Calculated values of the density and volume per atom for 10 crystals that contain zirconium are collected in the table. The calculations used PBEsol in the unnamed code.

```
crystal,structure,density (g/cm³),volume per atom (Å³)
ZrO2,anatase,4.8,14.19
ZrTiO4,P2_12_12,5.0,11.25
ZrSi2,Fddd,5.0,16.19
Zr2AlC,P6_3/mmc,5.4,17.00
ZrSe2,fluorite,6.0,22.97
Zr3S,P6_322,6.0,21.07
Zr6O11,Pmm2,6.1,11.64
ZrO2,Pca2_1,6.1,11.22
PbZrO3,Amm2,8.0,14.46
Zr2Ir,I4/mcm,10.6,19.67
```

Of all the crystals listed, Zr2Ir has the highest density (10.6 g/cm³) and ZrO2 (anatase) the lowest (4.8 g/cm³). Sorting by volume per atom does not bring the density into any recognisable order for this set. Recall that the density of a crystal equals its mean atomic mass over its volume per atom. In units of u and Å³, a factor of 1.6605 converts the result to g/cm³. Although ZrO2 (anatase) and PbZrO3 match closely in volume per atom, at 14.19 Å³ and 14.46 Å³, their density is clearly different, 4.8 g/cm³ against 8.0 g/cm³.